### Computed mean nearest-neighbour distance, density, formation energy and minimum direct gap for a set of crystals that contain germanium

Each row gives the calculated mean nearest-neighbour distance, density, formation energy and minimum direct gap for one of 9 crystals that contain germanium. The calculations used r2SCAN, run in VASP.

```
crystal	structure	mean nearest-neighbour distance (Å)	density (g/cm³)	formation energy (eV/atom)	minimum direct gap (eV)
ScGe3H3S6	R3m	1.81	2.3	-0.275	1.50
Si5Ge	Imm2	2.36	2.9	0.006	1.26
CsGeCl3	R3m	2.67	3.2	-1.525	2.32
SiGe6O8	F-43m	1.82	4.1	-1.564	2.95
Zr3SiGe2N8	Pm	1.88	4.6	-1.013	2.43
Si4Ge6SnPb	Pm	2.43	5.1	0.099	0.42
Ge2Bi2Te4S	Cm	2.73	6.2	-0.096	0.68
ThGeO4	I4_1/amd	1.86	7.1	-3.064	4.84
Hf4GeSn3	P-43m	2.70	7.2	0.588	0.16
```

A larger minimum direct gap generally goes with a lower formation energy. The trend does not hold for Si5Ge against Ge2Bi2Te4S. Although Si5Ge has a larger minimum direct gap, 1.26 eV compared with 0.68 eV, its formation energy of 0.006 eV/atom is higher than the -0.096 eV/atom of Ge2Bi2Te4S. At the two ends of the range in formation energy stand Hf4GeSn3, with 0.588 eV/atom, and ThGeO4, with -3.064 eV/atom.